# Computed volume per atom and effective hole mass of crystals that contain gallium

This table collects calculated values of volume per atom and effective hole mass for 12 crystals that contain gallium. The calculations used LAK as implemented in VASP.

```
crystal,volume per atom (Å³),hole mass (mₑ)
Al2GaB3N6 (P31m),8.48,0.80
Ga2InB2N5 (I-4m2),9.91,0.51
Sc2Ga2InN5 (R-3m),11.12,0.75
GaAlN2 (P-4m2),11.13,0.56
GaN (wurtzite),11.78,0.45
Al2Ga3InN6 (P31m),11.92,0.55
LuGaO3 (P6_3/mmc),12.27,1.21
GaIn4BN6 (P3),13.30,0.29
GaIn3N4 (P3m1),15.07,0.18
GaBSbP (P3m1),20.04,0.24
Al4GaAs5 (Cm),23.61,0.25
GaAs (zinc blende),23.85,0.13
```

The effective hole mass is largest for LuGaO3 (1.21 mₑ). It is smallest for GaAs (0.13 mₑ). The effective hole mass and the volume per atom broadly run in opposite directions. The tendency does not hold for LuGaO3 and Ga2InB2N5. Although the effective hole mass is larger for LuGaO3, at 1.21 mₑ compared with 0.51 mₑ, its volume per atom of 12.27 Å³ is larger than the 9.91 Å³ of Ga2InB2N5.